## Calculated volume per atom, formation energy and band gap of crystals that contain bromine

The table collects PBEsol results from Quantum ESPRESSO for the volume per atom, formation energy and band gap of 9 crystals that contain bromine. Only the mean atomic mass derives from the formula itself, not from the calculations. Band gaps calculated with PBEsol are usually smaller than measured ones. Calculations of this kind do not show whether all of these crystals can be made, and some of them exist only on paper.

```
crystal             mean atomic mass (u)  volume per atom (Å³)  formation energy (eV/atom)  band gap (eV)
Cs2IBr (Heusler)                  118.16                  42.2                       -1.80           4.13
CsPbBr3 (Pnma)                    115.96                  36.7                       -1.44           2.76
Cd3Br4F2 (I4/mmm)                  77.20                  29.7                       -1.23           1.70
Na2YAgBr6 (Fm-3m)                  72.22                  32.9                       -1.43           2.37
NiAgPBr (R3m)                      69.36                  17.8                       -0.10           0.00
AlInPBr (Pm)                       63.17                  24.7                       -0.27           0.80
K2BrCl (R-3m)                      48.39                  32.4                       -1.93           4.53
K2Na2Br2O (I4/mmm)                 42.85                  27.4                       -1.46           1.14
K4H3Br (Pm-3m)                     29.91                  27.4                       -0.57           3.15
```

Of all crystals listed, Cs2IBr shows the largest volume per atom, at 42.2 Å³, while NiAgPBr shows the smallest, at 17.8 Å³. Crystals with a higher formation energy tend to have a smaller volume per atom, although the trend is not strict. Compared with K2BrCl, CsPbBr3 has a higher formation energy (-1.44 eV/atom against -1.93 eV/atom) but a larger volume per atom (36.7 Å³ against 32.4 Å³), contrary to the trend.